We calculated the band gap and formation energy of 13 crystals of space group Fmm2 that contain gold with PBE, using VASP, and the results are given below. The mean atomic mass needed no calculation beyond the formula. PBE usually gives band gaps below the measured ones. These calculations did not show whether all of these crystals can be made, and some exist only on paper.

<table>
<tr><th>crystal</th><th>mean atomic mass (u)</th><th>band gap (eV)</th><th>formation energy (eV/atom)</th></tr>
<tr><td>K2Au2I3F3</td><td>91</td><td>0.36</td><td>-1.22</td></tr>
<tr><td>Cs2Au2Br5Cl</td><td>109</td><td>0.79</td><td>-1.01</td></tr>
<tr><td>Cs2AgAuI3Cl3</td><td>106</td><td>0.93</td><td>-0.97</td></tr>
<tr><td>Rb2Au2I3Cl3</td><td>105</td><td>0.63</td><td>-0.92</td></tr>
<tr><td>K2Au2I3Cl3</td><td>96</td><td>0.54</td><td>-0.89</td></tr>
<tr><td>K2Au2I3Br3</td><td>109</td><td>0.55</td><td>-0.83</td></tr>
<tr><td>K2Au8GeSn3</td><td>149</td><td>0.00</td><td>-0.22</td></tr>
<tr><td>Li2Au2Sn2Sb3As</td><td>109</td><td>0.00</td><td>-0.21</td></tr>
<tr><td>K2Au8Ge3Sn</td><td>142</td><td>0.00</td><td>-0.15</td></tr>
<tr><td>Ga3TlAu2</td><td>135</td><td>0.00</td><td>-0.07</td></tr>
<tr><td>GaTl3Au2</td><td>179</td><td>0.00</td><td>-0.01</td></tr>
<tr><td>NiAu2Pd2Pt3</td><td>156</td><td>0.00</td><td>0.04</td></tr>
<tr><td>Ni3Au2Pd2Pt</td><td>122</td><td>0.00</td><td>0.08</td></tr>
</table>

The lowest formation energy in the table belonged to K2Au2I3F3 (-1.22 eV/atom), the highest to Ni3Au2Pd2Pt (0.08 eV/atom). Crystals with a higher formation energy mostly had a smaller band gap. This did not hold for Rb2Au2I3Cl3 and K2Au2I3F3. Rb2Au2I3Cl3 had a higher formation energy (-0.92 eV/atom, against -1.22 eV/atom for K2Au2I3F3), and yet its band gap was larger: 0.63 eV against 0.36 eV. Averaged over the 5 crystals that contain iodine, the formation energy was -0.97 eV/atom, compared with -0.19 eV/atom for the others. For K2Au2I3F3 -1.22 eV/atom, K2Au2I3Cl3 -0.89 eV/atom, K2Au2I3Br3 -0.83 eV/atom, the formation energy went up with each step down the group.